Point defects in crystals that contain silicon: maximum gap near the Fermi level, change in volume per atom and distance to the site's neighbours

This table gives calculated maximum gap near the Fermi level, change in volume per atom and distance to the site's neighbours of 11 point defects in crystals that contain silicon. The calculations were done with r2SCAN in VASP.

```
crystal     crystal structure                      defect  max. gap near the Fermi level (eV)  change in volume (%)  mean distance to neighbours (Å)
SiGe9                   I-4m2  Al-doped, cell of 30 atoms                               0.502                  0.39                           2.4558
SiGe5                    C2/m  Al-doped, cell of 24 atoms                               0.319                  0.44                           2.4483
Si5GeSn2                P-42m  Ga-doped, cell of 32 atoms                               0.484                  0.02                           2.4332
Si5Ge7                     R3   P-doped, cell of 24 atoms                               0.350                 -0.08                           2.3833
Si4SnC5                  P3m1  In-doped, cell of 40 atoms                               1.111                 -0.19                           2.1321
Si3Ge2SnN8                 Pm  In-doped, cell of 28 atoms                               2.303                  3.21                           2.0465
Al2SiO5                  Pnnm  Ga-doped, cell of 32 atoms                               5.400                  1.16                           1.9971
Si2GeN4                spinel   C-doped, cell of 28 atoms                               2.817                  1.12                           1.9171
MgZnSiO4                   Cm  Ga-doped, cell of 28 atoms                               2.236                  2.55                           1.8642
Si3N4                    P31c   C-doped, cell of 28 atoms                               3.167                  1.06                           1.8125
Si5GeSnC5                  R3   P-doped, cell of 24 atoms                               1.166                  0.09                           1.7828
```

The maximum gap near the Fermi level ranges from 0.319 eV for Al-doped SiGe5 to 5.400 eV for Ga-doped Al2SiO5. In general, the distance to the site's neighbours decreases as the maximum gap near the Fermi level increases, though not in every case. Compare Ga-doped Al2SiO5 and P-doped Si5GeSnC5. With 5.400 eV, the maximum gap near the Fermi level of Ga-doped Al2SiO5 is larger than the 1.166 eV of P-doped Si5GeSnC5, yet its distance to the site's neighbours, 1.9971 Å, is larger than 1.7828 Å. Al-doped SiGe9 and P-doped Si5Ge7 also run against the trend. The maximum gap near the Fermi level of Al-doped SiGe9 is larger (0.502 eV against 0.350 eV), but the distance to the site's neighbours of Al-doped SiGe9, 2.4558 Å, is larger than the 2.3833 Å found for P-doped Si5Ge7. The 7 crystals that contain germanium have a mean maximum gap near the Fermi level of 1.134 eV, the others one of 2.978 eV.